## Mean nearest-neighbour distance, Fermi velocity and density of crystals that contain copper

The table lists the mean nearest-neighbour distance, Fermi velocity and density of 8 crystals that contain copper, calculated with PBE in SIESTA. One column is not a calculated result: the mean atomic mass, which is fixed by the formula.

```
crystal  structure  mean nearest-neighbour distance (Å)  mean atomic mass (u)  mean Fermi velocity (×10⁵ m/s)  density (g/cm³)
Al3Cu         Cmmm                               2.7574                    36                           10.58              4.0
NbCu          R-3m                               2.7556                    78                            5.25              8.4
TiAlCu        I4mm                               2.6310                    46                            2.95              5.2
SrGaCu2       R-3m                               2.6469                    71                            6.45              5.5
InCu2Ag      F-43m                               2.7466                    87                           12.81              9.1
TlCuO2        R-3m                               1.9609                    75                            1.78              7.6
CuAuO2        R-3m                               1.9169                    73                            3.15              8.2
Ti2CoCu     P4/mmm                               2.6014                    55                            2.35              6.5
```

A larger mean nearest-neighbour distance mostly goes with a higher Fermi velocity in this table. Compare Ti2CoCu with CuAuO2. The mean nearest-neighbour distance of Ti2CoCu is larger (2.6014 Å against 1.9169 Å), while its Fermi velocity is lower (2.35 ×10⁵ m/s against 3.15 ×10⁵ m/s). The mean nearest-neighbour distance of Al3Cu (2.7574 Å) is close to that of NbCu (2.7556 Å). Their Fermi velocity, however, differs clearly: 10.58 ×10⁵ m/s for Al3Cu, 5.25 ×10⁵ m/s for NbCu.